Calculated values of outward shift of the neighbours and maximum shift of a host atom for point defects in crystals that contain tellurium

The table collects the calculated outward shift of the neighbours and maximum shift of a host atom of 9 point defects in crystals that contain tellurium, obtained with PET-OMat-S+D3(BJ) as implemented in UPET 0.3.1.

```
crystal      crystal structure                                                       defect  mean outward shift of neighbours (Å)  max. shift of a host atom (Å)
Zn2TeSe                  P-4m2                          Zn-on-Te antisite, cell of 32 atoms                                 −0.24                            0.8
WMoTeS3                   P3m1                           Mo-on-W antisite, cell of 24 atoms                                  0.00                            0.0
Mo4Te2Se3S3               P3m1            Te-on-Se antisite (site 1 of 3), cell of 36 atoms                                  0.07                            0.1
BiSbTe2S                    Cm          Bi vacancy (next to 3 S and 3 Te), cell of 29 atoms                                  0.08                            0.4
Bi5SbTe6                  P3m1                   Te vacancy (site 3 of 6), cell of 35 atoms                                 −0.20                            0.3
Bi2Sb2Te5Se                 Pm  Te-on-Sb antisite (next to 1 Se and 5 Te), cell of 30 atoms                                  0.00                            0.1
Mo2TeSeS2                 P3m1             Te-on-S antisite (site 2 of 2), cell of 24 atoms                                  0.10                            0.1
Cd3HgTe4                    Pm                          Cd-on-Hg antisite, cell of 32 atoms                                 −0.01                            0.0
MnBi2Te4                     –                   Te-on-Bi antisite, sheet, cell of 28 atoms                                  0.14                            1.1
```

The largest outward shift of the neighbours in the table is found for the Te-on-Bi antisite in MnBi2Te4 (0.14 Å), and the smallest outward shift of the neighbours for the Zn-on-Te antisite in Zn2TeSe (−0.24 Å). No clear relation between outward shift of the neighbours and maximum shift of a host atom is apparent in this table. A mean outward shift of the neighbours of 0.06 Å is obtained for the 4 crystals that contain sulfur, and one of −0.06 Å for the rest.